Density of states near the Fermi level and work function of films that contain nickel

12 films that contain nickel. Columns: density of states near the Fermi level and work function. Values calculated with r2SCAN, run in the unnamed code. Crystal structures were relaxed with PBE before these calculations.

```
crystal,crystal structure,film,DOS within 0.2 eV of the Fermi level (states/eV per atom),work function (eV)
Ni3W2Si(10-10),P6_3/mmc,8.2 Å,1.08,4.8
Al2InNi3(11-20),–,"8 Å, In at the surface",0.68,4.3
NiPdGe2(100),Pmn2_1,5.4 Å,0.43,4.4
Ni3Pt(111),Cu3Au type,8.4 Å,0.95,4.8
Zn2NiPd(110),Pmmm,8.6 Å,0.37,4.7
NiSi(001),Pnma,8.4 Å,0.51,4.6
Ni4Pd(10-11),R-3m,8.9 Å,0.86,4.6
Ni2SiGe(010),P2_1/m,5.1 Å,0.47,4.6
Al5NiPt2Ru2(110),P4mm,6.5 Å,0.42,4.8
Cd2Ni3Sn2(001),C2/m,14.7 Å,0.65,4.2
Ni3IrSi2Ge2(100),I4mm,11.6 Å,0.38,4.8
Ni2Si(110),antifluorite,13.2 Å,0.53,4.9
```

No clear relation between work function and density of states near the Fermi level in this table. Of all entries, Ni3W2Si(10-10) has the highest density of states near the Fermi level and Zn2NiPd(110) the lowest (1.08 states/eV per atom and 0.37 states/eV per atom). The 3 crystals that contain germanium average 0.43 states/eV per atom in density of states near the Fermi level. The others average 0.67 states/eV per atom.